The table lists minimum direct gap and effective electron mass for 17 single layers. All values were calculated with PBEsol in VASP.

| crystal | minimum direct gap (eV) | electron mass (mₑ) |
|---|---|---|
| Ba3SO6 | 3.119 | 0.63 |
| PbBr2 | 3.102 | 0.32 |
| PbIBr | 2.980 | 0.29 |
| PbI2 | 2.816 | 0.25 |
| MgSn3O4 | 2.713 | 0.53 |
| Zn3CdO4 | 2.216 | 0.38 |
| W2Se3O | 1.960 | 0.76 |
| W3MoS8 | 1.853 | 0.39 |
| AgBiP2Se6 | 1.468 | 0.17 |
| CrMoO6 | 1.451 | 0.93 |
| Ga3H2N3 | 1.417 | 0.47 |
| Na2O | 1.027 | 0.55 |
| GaSnSbS4 | 0.812 | 0.50 |
| Hf2SeS3 | 0.808 | 0.36 |
| Rb2O | 0.788 | 0.54 |
| AgBiSb2Se6 | 0.485 | 0.10 |
| ScBCO | 0.394 | 1.04 |

ScBCO has the largest effective electron mass in the table, 1.04 mₑ. The smallest effective electron mass belongs to AgBiSb2Se6, with 0.10 mₑ. No clear link between the effective electron mass and the minimum direct gap appears here.